**Calculated mean nearest-neighbour distance and formation energy for crystals that contain scandium**

The following table gives the mean nearest-neighbour distance and formation energy for 9 crystals that contain scandium. These values come from SevenNet-0 calculations carried out in SevenNet 0.13.0.

<table>
<tr><th>crystal</th><th>structure</th><th>mean nearest-neighbour distance (Å)</th><th>formation energy (eV/atom)</th></tr>
<tr><td>Sc2PBr</td><td>P4/mmm</td><td>2.91</td><td>-0.98</td></tr>
<tr><td>YSc2In2N5</td><td>Imm2</td><td>2.31</td><td>-1.03</td></tr>
<tr><td>Sr2ScBiO6</td><td>Imm2</td><td>2.20</td><td>-2.42</td></tr>
<tr><td>ScAlN2</td><td>Fd-3m</td><td>2.13</td><td>-1.54</td></tr>
<tr><td>ScBiO3</td><td>R3m</td><td>2.07</td><td>-2.39</td></tr>
<tr><td>La3Sc2Al2BiO12</td><td>P-4</td><td>2.05</td><td>-3.12</td></tr>
<tr><td>ScTaO4</td><td>P-4m2</td><td>2.04</td><td>-3.07</td></tr>
<tr><td>ScGaHgO4</td><td>R3m</td><td>2.04</td><td>-1.97</td></tr>
<tr><td>ScTaO4</td><td>I-4m2</td><td>2.01</td><td>-3.22</td></tr>
</table>

Values of the formation energy lie between -3.22 eV/atom, for ScTaO4 (I-4m2), and -0.98 eV/atom, for Sc2PBr. A larger mean nearest-neighbour distance is, in most cases, accompanied by a higher formation energy. Compared with ScGaHgO4, Sr2ScBiO6 has a larger mean nearest-neighbour distance (2.20 Å against 2.04 Å) but a lower formation energy (-2.42 eV/atom against -1.97 eV/atom), contrary to the trend. The mean nearest-neighbour distance of La3Sc2Al2BiO12 (2.05 Å) is close to that of ScGaHgO4 (2.04 Å), whereas their formation energy differs clearly, -3.12 eV/atom compared with -1.97 eV/atom. The mean formation energy is -2.70 eV/atom among the 6 crystals that contain oxygen and -1.18 eV/atom among the rest. Some of these crystals exist only on paper, and calculations of this kind cannot show whether all of them can be made.